Computed values: volume per atom and basal-plane lattice thermal conductivity at 300 K of crystals that contain indium

Below are the volume per atom and basal-plane lattice thermal conductivity at 300 K of 14 crystals that contain indium. We calculated them with PBEsol, using the unnamed code.

```
crystal	structure	volume per atom (Å³)	basal-plane lattice thermal conductivity at 300 K (W/(m K))
RbInTe2	I4/mcm	35.3	1
In2CdTe4	I-4	34.5	2
In7Sb3As4	R3m	30.9	8
Al5InSb6	P3m1	30.0	16
In5SbAs3P	R3m	28.9	11
In5SbAsP3	R3m	27.7	10
GaIn6As7	R3m	27.4	15
AlIn4As5	R3m	27.1	18
AlIn3As4	P3m1	26.8	16
AlIn2P3	P3m1	23.7	33
CuInS2	R3m	20.7	6
InN	R3m	15.5	84
GaIn2N3	I-4m2	14.0	80
Al3Ga2InN6	P3m1	11.6	119
```

Of all the crystals here, Al3Ga2InN6 has the highest basal-plane lattice thermal conductivity at 300 K: 119 W/(m K). At the other end sits RbInTe2, with 1 W/(m K). On the whole, a crystal with a larger volume per atom has a lower basal-plane lattice thermal conductivity at 300 K. This is a tendency, not a law. Compare Al5InSb6 and CuInS2. Al5InSb6 has the larger volume per atom, 30.0 Å³ against 20.7 Å³. But its basal-plane lattice thermal conductivity at 300 K, 16 W/(m K), is higher than the 6 W/(m K) of CuInS2. For the 3 crystals that contain nitrogen, the basal-plane lattice thermal conductivity at 300 K averages 94 W/(m K). For all the others it averages 12 W/(m K).